# Computed lattice parameter a and Fermi velocity of crystals of space group Fd-3m

Tabulated are calculated lattice parameter a and Fermi velocity (PBE, VASP) for 11 crystals of space group Fd-3m.

```
crystal  a (Å)  mean Fermi velocity (×10⁵ m/s)
NaTl      7.68                             6.7
NaSb      7.67                             4.8
NaIn      7.46                             7.4
NaGe      7.07                             6.3
NaAg      7.04                             9.1
NaAu      6.90                             7.3
LiIn      6.90                             6.4
LiCd      6.74                            10.1
MgZn      6.60                            12.2
ZnAu      6.42                            14.0
LiZn      6.17                             9.9
```

The Fermi velocity is highest for ZnAu, at 14.0 ×10⁵ m/s, and lowest for NaSb, at 4.8 ×10⁵ m/s. A higher Fermi velocity tends to go with a smaller lattice parameter a. Counter to this, the lattice parameter a of NaIn (7.46 Å) is larger than that of LiIn (6.90 Å), although NaIn has the higher Fermi velocity (7.4 ×10⁵ m/s against 6.4 ×10⁵ m/s). NaTl likewise departs from the trend relative to NaGe, combining a higher Fermi velocity (6.7 ×10⁵ m/s vs. 6.3 ×10⁵ m/s) with a larger lattice parameter a (7.68 Å vs. 7.07 Å). The mean Fermi velocity is 12.0 ×10⁵ m/s for the 3 crystals that contain zinc and 7.3 ×10⁵ m/s for all others.